# Crystals that contain caesium, computed band gaps

For 11 crystals that contain caesium, the band gaps were calculated in PySCF 2.15.1 with PBE+D3(BJ). The results are tabulated here. All structures had been relaxed with PBEsol prior to the calculations. Mean atomic mass: from the formula, not computed.

```
crystal                     band gap (eV)  mean atomic mass (u)
Cs2HgTe2 (Pbam)                     1.818                 144.3
CsPbI3 (cubic perovskite)           1.119                 144.2
CsI (CsCl type)                     3.989                 129.9
CsPbIBr2 (Imma)                     1.425                 125.4
Cs4Hg2TeS3 (Pm)                     1.788                 115.7
CsHgBr3 (P6_3mc)                    1.676                 114.6
CsHgBr3 (cubic perovskite)          0.000                 114.6
CsKPb2Br6 (Amm2)                    2.091                 106.6
CsBr (CsCl type)                    4.731                 106.4
Cs2HgS2 (Pbam)                      2.276                 106.1
CsAgClF (P4/mmm)                    0.804                  73.8
```

No trend links the band gap to the mean atomic mass among the listed crystals. CsBr has the largest band gap in the table (4.731 eV), and CsHgBr3 (cubic perovskite) has the smallest band gap (0.000 eV).